For this screening we calculated the ionisation energy and minimum direct gap of 11 films with (11-20) faces using LDA as implemented in GPAW, and the results are collected in the table. Before these calculations, all structures had been relaxed with PBEsol.

| crystal | crystal structure | film | ionisation energy (eV) | minimum direct gap (eV) |
|---|---|---|---|---|
| AlGaSbP(11-20) | R3m | 8.3 Å | 5.1 | 1.159 |
| Mg2AsCl(11-20) | R3m | 10.9 Å | 4.7 | 0.652 |
| MgZnSe2(11-20) | P3m1 | 10.2 Å | 6.2 | 2.163 |
| GeSn(11-20) | P3m1 | 8.6 Å, H-capped | 4.5 | 0.471 |
| In2AsP(11-20) | R3m | 8.5 Å | 5.2 | 0.960 |
| MgCdTe2(11-20) | P3m1 | 4.6 Å | 6.0 | 2.692 |
| Na2HCl(11-20) | – | 7 Å, Cl at the surface | 5.0 | 3.243 |
| TlBiTeSe(11-20) | R3m | 4.4 Å | 5.0 | 1.224 |
| B4PN3(11-20) | P3m1 | 6.7 Å | 4.8 | 1.068 |
| ZnS(11-20) | wurtzite | 9.5 Å | 6.3 | 2.496 |
| TiSiC2(11-20) | P3m1 | 4.9 Å | 4.5 | 0.498 |

Na2HCl(11-20) stands out with the largest minimum direct gap in the table (3.243 eV), and GeSn(11-20) has the smallest minimum direct gap (0.471 eV). Sorting the table by minimum direct gap shows that the ionisation energy mostly increases along with it, in the sense that a larger minimum direct gap tends to go with a higher ionisation energy. An exception to this trend shows up with Na2HCl(11-20) and MgZnSe2(11-20). Although Na2HCl(11-20) has the larger minimum direct gap of the two (3.243 eV against 2.163 eV), its ionisation energy is lower, at 5.0 eV against 6.2 eV.